The table below gives the minimum direct gap, ionisation energy and electron affinity of 9 films that contain sulfur, calculated with PBEsol+D3(BJ) in SIESTA. Structural relaxation was done beforehand, with PBE.

| crystal | crystal structure | film | minimum direct gap (eV) | ionisation energy (eV) | electron affinity (eV) |
|---|---|---|---|---|---|
| LaSO(110) | Cmce | 8.1 Å | 2.029 | 3.6 | 1.624 |
| BaAg2SnS4(001) | I222 | 12.5 Å | 0.951 | 5.0 | 4.045 |
| Zn5TeSeS3(100) | Imm2 | 8.0 Å | 1.648 | 5.1 | 3.481 |
| Zn3HgS4(010) | Cm | 5.9 Å | 2.410 | 5.9 | 3.530 |
| Zn3Se2S(11-20) | P3m1 | 8.0 Å | 2.240 | 6.0 | 3.737 |
| In2SeS2(100) | C2 | 4.9 Å | 0.930 | 6.0 | 5.292 |
| MgZn3Se2S2(11-20) | P3m1 | 6.0 Å | 2.647 | 6.0 | 3.390 |
| Mg2SeS(11-20) | R3m | 4.1 Å | 2.998 | 6.1 | 3.104 |
| ZnS(11-20) | R3m | 3.8 Å | 3.505 | 6.1 | 2.645 |

Of all entries, In2SeS2(100) shows the smallest minimum direct gap, 0.930 eV, while ZnS(11-20) shows the largest, 3.505 eV. Crystals with a larger minimum direct gap tend to have a smaller electron affinity. Compare MgZn3Se2S2(11-20) with LaSO(110): the minimum direct gap is 2.647 eV for MgZn3Se2S2(11-20) and 2.029 eV for LaSO(110), so MgZn3Se2S2(11-20) has the larger minimum direct gap. Its electron affinity, however, is larger, 3.390 eV against 1.624 eV. Zn3Se2S(11-20) and Zn5TeSeS3(100) also run against the tendency: Zn3Se2S(11-20) has the larger minimum direct gap (2.240 eV against 1.648 eV), yet its electron affinity is larger (3.737 eV against 3.481 eV). On average, the minimum direct gap is 2.490 eV for the 5 crystals that contain zinc, and 1.727 eV for the rest.